Calculated volume per atom and minimum direct gap of crystals that contain zinc

Here we compare 11 crystals that contain zinc. For each one the table gives the volume per atom and minimum direct gap. The values come from r2SCAN calculations in the unnamed code.

```json
[
  {"crystal": "ZnAl2O4", "structure": "spinel", "volume per atom (Å³)": 9.4, "minimum direct gap (eV)": 4.8},
  {"crystal": "MgZn3O4", "structure": "P4/mmm", "volume per atom (Å³)": 9.6, "minimum direct gap (eV)": 3.3},
  {"crystal": "Mg5ZnO6", "structure": "Amm2", "volume per atom (Å³)": 11.0, "minimum direct gap (eV)": 3.7},
  {"crystal": "ZnAlInO4", "structure": "R3m", "volume per atom (Å³)": 11.2, "minimum direct gap (eV)": 2.4},
  {"crystal": "ScZn4InO7", "structure": "P6_3/mmc", "volume per atom (Å³)": 12.3, "minimum direct gap (eV)": 1.8},
  {"crystal": "ZnIn2O4", "structure": "spinel", "volume per atom (Å³)": 12.7, "minimum direct gap (eV)": 1.9},
  {"crystal": "MgZnS2", "structure": "P4/mmm", "volume per atom (Å³)": 16.9, "minimum direct gap (eV)": 1.4},
  {"crystal": "Zn6TeSeS4", "structure": "P3m1", "volume per atom (Å³)": 21.5, "minimum direct gap (eV)": 0.7},
  {"crystal": "Zn2InCuSe4", "structure": "I-42m", "volume per atom (Å³)": 23.6, "minimum direct gap (eV)": 0.7},
  {"crystal": "ZnSe", "structure": "P4_2/mnm", "volume per atom (Å³)": 23.9, "minimum direct gap (eV)": 2.0},
  {"crystal": "ZnHgTeS", "structure": "P-4m2", "volume per atom (Å³)": 27.0, "minimum direct gap (eV)": 0.3}
]
```

Crystals with a larger minimum direct gap mostly have a smaller volume per atom. An exception is ZnSe against MgZnS2: ZnSe has the larger minimum direct gap of the two (2.0 eV against 1.4 eV), yet its volume per atom of 23.9 Å³ is larger than that of MgZnS2 (16.9 Å³). At the top of the volume per atom scale stands ZnHgTeS, with 27.0 Å³. At the bottom stands ZnAl2O4, with 9.4 Å³. The mean volume per atom is 11.0 Å³ for the 6 crystals that contain oxygen and 22.6 Å³ for all others.